This table collects calculated surface energy, mean nearest-neighbour distance and ionisation energy for 16 films with (001) faces that contain oxygen. The method throughout is PBEsol, and the program is Quantum ESPRESSO 7.5.

\begin{tabular}{lrrrrr}
\hline
crystal & crystal structure & film & surface energy (J/m²) & mean nearest-neighbour distance (Å) & ionisation energy (eV) \\
\hline
BeO(001) & P4\_2/mnm & 10.8 Å & 1.90 & 1.5885 & 7.0 \\
GeO2(001) & P4\_12\_12 & 9.0 Å & 1.56 & 1.7232 & 8.0 \\
Al2O3(001) & C2/m & 10.9 Å & 1.66 & 1.7684 & 6.6 \\
NaVO3(001) & C2/c & 5.5 Å & 0.36 & 1.7951 & 7.4 \\
TiO2(001) & Pbcn & 9.8 Å & 1.17 & 1.8272 & 7.0 \\
ZrGeO4(001) & I4\_1/a & 10.5 Å & 1.09 & 1.8331 & 7.6 \\
MoPbO4(001) & I4\_1/a & 6.0 Å & 0.24 & 1.8891 & 7.1 \\
Ta2ZnO6(001) & P4\_2/mnm & 18.3 Å & 2.03 & 1.9285 & 7.1 \\
GeSnO4(001) & P-42\_1m & 12.2 Å & 2.33 & 1.9331 & 5.9 \\
HfTiO4(001) & P2\_1 & 15.2 Å & 2.77 & 1.9360 & 4.2 \\
SnO2(001) & rutile & 4.8 Å & 2.15 & 1.9710 & 6.3 \\
ZrO2(001) & P2\_1/c & 5.2 Å & 1.32 & 1.9831 & 7.1 \\
YNbO4(001) & P2\_1 & 15.8 Å & 1.81 & 2.0095 & 3.6 \\
Sb2O3(001) & Pccn & 10.8 Å & 0.78 & 2.0148 & 5.4 \\
YTaO4(001) & P2\_1 & 5.3 Å & 1.83 & 2.0218 & 3.6 \\
KSbO2(001) & C2/c & 6.9 Å & 0.34 & 2.1452 & 4.5 \\
\hline
\end{tabular}

Although the mean nearest-neighbour distance of Ta2ZnO6(001) (1.9285 Å) is close to that of HfTiO4(001) (1.9360 Å), their ionisation energies are well apart, at 7.1 eV and 4.2 eV. As a rule, crystals with a larger mean nearest-neighbour distance have a lower ionisation energy, though the tendency is not strict. Compare ZrGeO4(001) with BeO(001): the mean nearest-neighbour distance of ZrGeO4(001) is larger (1.8331 Å against 1.5885 Å), while its ionisation energy is higher (7.6 eV against 7.0 eV). This runs against the tendency.